### Surface energy and mean nearest-neighbour distance for films with (10-11) faces

SevenNet calculations with SevenNet-0 gave the surface energy and mean nearest-neighbour distance of the 10 films with (10-11) faces tabulated below.

| crystal | crystal structure | film | surface energy (J/m²) | mean nearest-neighbour distance (Å) |
|---|---|---|---|---|
| Hf2CN4(10-11) | P-3m1 | 14.2 Å | 0.840 | 1.72 |
| VB2(10-11) | P6/mmm | 3.9 Å | 2.560 | 1.87 |
| ZrGe2O6(10-11) | P-31m | 12.4 Å | 0.956 | 1.89 |
| Gd2SeO2(10-11) | P-3m1 | 6.0 Å | 1.157 | 2.31 |
| CaSi2(10-11) | R-3m | 9.7 Å | 0.717 | 2.62 |
| Rh(10-11) | hcp | 10.4 Å | 1.759 | 2.64 |
| BaCd2P2(10-11) | P-3m1 | 3.4 Å | 0.376 | 2.71 |
| Al4Cd(10-11) | R-3m | 10.0 Å | 0.485 | 2.79 |
| LaAl2Pb2(10-11) | P-3m1 | 7.3 Å | 0.360 | 2.99 |
| Bi(10-11) | R-3m | 15.1 Å | 0.189 | 3.09 |

Where the surface energy is higher, the mean nearest-neighbour distance is mostly smaller. Against this, Rh(10-11) has a higher surface energy than Hf2CN4(10-11) (1.759 J/m² against 0.840 J/m²) but a larger mean nearest-neighbour distance (2.64 Å against 1.72 Å).